We calculated the band gaps of 15 crystals of four elements with HSE12s, using the unnamed plane-wave code, and collect the values below. The crystal structures had been relaxed with r2SCAN before these calculations. The mean atomic mass listed here is derived from the formula rather than calculated.

| crystal | mean atomic mass (u) | band gap (eV) |
|---|---|---|
| Al3CoNiRu (P3m1) | 50 | 0.00 |
| HfTiGe2O8 (I-4) | 42 | 4.69 |
| KLiNb2O6 (R3m) | 33 | 4.18 |
| Ta3Nb3Co4Cu2 (I4/mmm) | 99 | 0.00 |
| Ti2GaPt2Sb (I-42d) | 113 | 1.25 |
| ZrHfGe2O8 (I-4) | 45 | 6.32 |
| RbKNb2O6 (R3m) | 41 | 4.04 |
| Al3NiCuRu (P3m1) | 51 | 0.00 |
| HfGe2SnO8 (I-4) | 48 | 4.65 |
| Ta2NbCo2Cu (I4/mmm) | 106 | 0.00 |
| CsKNb2O6 (R3m) | 45 | 4.40 |
| KNaNb2O6 (R3m) | 34 | 3.91 |
| Ba2FePbO6 (Fm-3m) | 63 | 0.00 |
| Al3NiIrRu (P3m1) | 72 | 0.00 |
| TaNb5Co4Cu2 (I4/mmm) | 84 | 0.00 |

The table shows a tendency for the band gap to drop as the mean atomic mass rises. Compare Ti2GaPt2Sb and Al3CoNiRu: the mean atomic mass is 113 u for Ti2GaPt2Sb and 50 u for Al3CoNiRu, while the band gap is 1.25 eV and 0.00 eV. Against the tendency, the band gap of Ti2GaPt2Sb is larger. The mean band gap is 4.02 eV for the 8 crystals that contain oxygen and 0.18 eV for the remaining ones.